The table lists the substitution energy and distance to the site's neighbours of 9 hafnium-doped crystals. All values were calculated with PET-OMAD-S in UPET.

| crystal | crystal structure | defect | substitution energy (eV) | mean distance to neighbours (Å) |
|---|---|---|---|---|
| CaPd2Ge2 | I4/mmm | Hf-doped, cell of 25 atoms | 1.312 | 3.225 |
| YSi2 | I4_1/amd | Hf-doped, cell of 30 atoms | 1.242 | 2.989 |
| ScTaO4 | Pnc2 | Hf-doped, cell of 24 atoms | 0.408 | 2.078 |
| TiNb3N4 | Imm2 | Hf-doped, cell of 32 atoms | 0.229 | 2.229 |
| TiTaCN | P4/mmm | Hf-doped, cell of 32 atoms | 0.174 | 2.216 |
| Ti3Co2NiSi3 | Amm2 | Hf-doped, cell of 36 atoms | 0.115 | 2.836 |
| ZrAg | R-3m | Hf-doped, cell of 32 atoms | 0.070 | 2.996 |
| ZrTi2N3 | P-3m1 | Hf-doped, cell of 24 atoms | -0.024 | 2.212 |
| ScTaMo4 | F-43m | Hf-doped, cell of 24 atoms | -0.324 | 3.111 |

Sorting these crystals by substitution energy gives no clear pattern in the distance to the site's neighbours. The defects are neutral. Their energies are for atoms exchanged with the pure elements.